We ran TPSS calculations in VASP for 12 crystals that contain silicon. The table shows the resulting effective hole mass, minimum direct gap and effective electron mass. Before these calculations, the structures were relaxed with a different method, PBEsol.

| crystal | structure | hole mass (mₑ) | minimum direct gap (eV) | electron mass (mₑ) |
|---|---|---|---|---|
| Mg2SiSnN4 | I-4 | 1.07 | 2.467 | 0.249 |
| Si6Ge | R3m | 0.22 | 1.466 | 0.262 |
| Si3Ge | P3m1 | 0.21 | 0.799 | 0.275 |
| Si2SnPbO8 | Pm | 2.47 | 0.960 | 0.286 |
| Si2GeSnO8 | Cmm2 | 1.37 | 2.609 | 0.304 |
| Si3Sn2C5 | R3m | 0.51 | 1.901 | 0.321 |
| Si2GeSnO8 | Pm | 1.38 | 2.505 | 0.325 |
| MgZnSi2N4 | Pc | 1.14 | 4.027 | 0.329 |
| Si4SnC5 | P3m1 | 0.58 | 2.462 | 0.398 |
| Mg2SiGeO6 | Cm | 2.77 | 3.590 | 0.401 |
| Mg2SiH2O5 | Imm2 | 6.51 | 5.022 | 0.468 |
| HfSi2SnO8 | Pm | 1.67 | 2.518 | 0.475 |

Mg2SiH2O5 has the largest effective hole mass in the table, with 6.51 mₑ. Si3Ge has the smallest effective hole mass, with 0.21 mₑ. Compare the effective hole mass and minimum direct gap columns. Mostly, where the effective hole mass is larger, the minimum direct gap is larger too. Take Si2SnPbO8 and Mg2SiSnN4. The effective hole mass of Si2SnPbO8 is larger (2.47 mₑ vs. 1.07 mₑ), but its minimum direct gap is smaller (0.960 eV vs. 2.467 eV). This goes against the trend. There is a further exception. HfSi2SnO8 has a larger effective hole mass than MgZnSi2N4, 1.67 mₑ against 1.14 mₑ. Its minimum direct gap, however, is smaller. The values are 2.518 eV for HfSi2SnO8 and 4.027 eV for MgZnSi2N4. The mean effective hole mass is 2.69 mₑ for the 6 crystals that contain oxygen. It is 0.62 mₑ for the remaining crystals.